This table gives the net spin moment per atom, volume per atom and density of 14 crystals of space group F-43m. The values come from PBE calculations run in VASP 6.6.1. The column with the mean atomic mass comes from the formula alone.

| crystal | net moment per atom (μB) | volume per atom (Å³) | mean atomic mass (u) | density (g/cm³) |
|---|---|---|---|---|
| LiTi4TlO8 | 0.061 | 12.4 | 38 | 5.1 |
| CdCo4CuO8 | 0.066 | 10.2 | 39 | 6.3 |
| MgAl4CuO8 | 0.071 | 9.7 | 23 | 3.9 |
| ZnIn4CuO8 | 0.071 | 13.3 | 51 | 6.4 |
| GaMo4Se8 | 0.072 | 20.9 | 83 | 6.6 |
| TiTaNi4 | 0.103 | 12.7 | 77 | 10.1 |
| Ti4AlCuSe8 | 0.167 | 21.6 | 65 | 5.0 |
| SrCrCdBiSe6 | 0.260 | 28.4 | 93 | 5.5 |
| Ta4FeTe4Se4 | 0.311 | 25.3 | 124 | 8.1 |
| V4AlSe8 | 0.385 | 20.6 | 66 | 5.4 |
| SrEuHfSnO6 | 0.700 | 14.0 | 63 | 7.5 |
| MgCr4CuSe8 | 0.789 | 21.2 | 66 | 5.2 |
| CoNi2Pd | 0.858 | 12.3 | 71 | 9.5 |
| MnNiGeSn | 1.057 | 16.9 | 76 | 7.5 |

SrCrCdBiSe6 has the largest volume per atom, with 28.4 Å³. MgAl4CuO8 has the smallest, with 9.7 Å³. A larger volume per atom tends to go with a higher mean atomic mass. The rule does not hold for every pair. Against the trend, the mean atomic mass of Ti4AlCuSe8 is lower than that of TiTaNi4, at 65 u against 77 u. This holds although the volume per atom of Ti4AlCuSe8 is larger, at 21.6 Å³ against 12.7 Å³. Likewise, SrEuHfSnO6 runs against the tendency when compared with CoNi2Pd. Its volume per atom of 14.0 Å³ is larger than the 12.3 Å³ of CoNi2Pd. Its mean atomic mass of 63 u is lower than the 71 u of CoNi2Pd. For the 6 crystals that contain selenium, the volume per atom averages 23.0 Å³. For all others it averages 12.7 Å³.